For 6 crystals of two elements, the formation energy and mean nearest-neighbour distance given here were obtained from PBEsol calculations carried out with the unnamed plane-wave code. The column of mean atomic masses is taken from the formulas and does not come from the calculations.

| crystal | formation energy (eV/atom) | mean nearest-neighbour distance (Å) | mean atomic mass (u) |
|---|---|---|---|
| In6S7 (P2_1/m) | -0.56 | 2.600 | 70 |
| Ga3Au (Pm-3n) | -0.03 | 2.677 | 102 |
| Si7Pb (R3m) | 0.18 | 2.380 | 50 |
| Sc2O3 (R3m) | -3.50 | 2.040 | 28 |
| Sb2Se3 (P6_1) | -0.13 | 2.619 | 96 |
| ZrCu (Cm) | -0.15 | 2.611 | 77 |

There is no crystal whose rank by mean nearest-neighbour distance differs from its rank by mean atomic mass. Of all the crystals in the table, Ga3Au shows the largest mean nearest-neighbour distance (2.677 Å) and Sc2O3 the smallest (2.040 Å).